**Progress table: entropy at 298 K, lattice parameter a and linear thermal expansion coefficient at 300 K of crystals of space group Im-3m**

Below are the entropy at 298 K, lattice parameter a and linear thermal expansion coefficient at 300 K for 14 crystals of space group Im-3m. I obtained every value from PET-OMAD-S calculations run in UPET.

| crystal | entropy at 298 K (J/(K·mol of atoms)) | a (Å) | linear thermal expansion at 300 K (×10⁻⁶/K) |
|---|---|---|---|
| Ta7W | 42.6 | 6.5232 | 8 |
| YSc3Ag4 | 42.0 | 6.8695 | 16 |
| Mg4TlAg3 | 40.6 | 6.7109 | 26 |
| Mg4AgAu3 | 39.4 | 6.5179 | 21 |
| Mg4Ag3Au | 38.0 | 6.5442 | 22 |
| LiSc3Pd4 | 36.6 | 6.4112 | 16 |
| Sc4AgRh3 | 34.2 | 6.4542 | 12 |
| Sc4CuRu3 | 31.6 | 6.3455 | 10 |
| ScZr3Ru4 | 30.4 | 6.4221 | 8 |
| Al4Ni3Pt | 29.3 | 5.8514 | 14 |
| Ti4FeRe3 | 28.8 | 6.1005 | 7 |
| Al4NiOs3 | 26.2 | 5.9352 | 8 |
| Al4CoRu3 | 24.0 | 5.8834 | 8 |
| Al4Co3Ru | 21.9 | 5.7332 | 9 |

I see a general tendency for a higher entropy at 298 K to go with a larger lattice parameter a. I note an exception in Ta7W compared with Mg4TlAg3: its entropy at 298 K is higher (42.6 J/(K·mol of atoms) versus 40.6 J/(K·mol of atoms)), while its lattice parameter a is smaller (6.5232 Å versus 6.7109 Å). I find the highest entropy at 298 K for Ta7W, at 42.6 J/(K·mol of atoms), and the lowest entropy at 298 K for Al4Co3Ru, at 21.9 J/(K·mol of atoms).